Films that contain oxygen: surface energy and maximum atomic spin moment

The table lists the surface energy and maximum atomic spin moment of 11 films that contain oxygen. All values were calculated with PBEsol in VASP.

| crystal | crystal structure | film | surface energy (J/m²) | max. spin moment of an atom (μB) |
|---|---|---|---|---|
| GdNbO4(001) | I4_1/a | 8.3 Å | 0.865 | 6.8 |
| EuO(110) | rock salt | 8.8 Å | 1.253 | 6.7 |
| VGeO4(100) | Cmmm | 9.5 Å | 1.073 | 1.0 |
| NbFeO4(100) | Cmmm | 13.0 Å | 0.988 | 3.8 |
| TiVO4(100) | Pmn2_1 | 7.4 Å | 0.427 | 1.2 |
| Gd2O3(0001) | R-3c | 7.5 Å | 1.355 | 6.8 |
| YCrO3(100) | Pnma | 8.3 Å | 1.608 | 2.7 |
| MnWO4(001) | P2/c | 5.0 Å | 0.863 | 4.3 |
| VO2(001) | Pnma | 8.4 Å | 1.089 | 1.1 |
| MgVO3(110) | Cmcm | 14.0 Å | 1.202 | 1.0 |
| LiMnPO4(100) | I-4 | 12.1 Å | 0.623 | 4.4 |

The surface energy and the maximum atomic spin moment show no clear relation in this table. Among the 4 crystals that contain vanadium, the mean maximum atomic spin moment is 1.1 μB. Among the others it is 5.1 μB.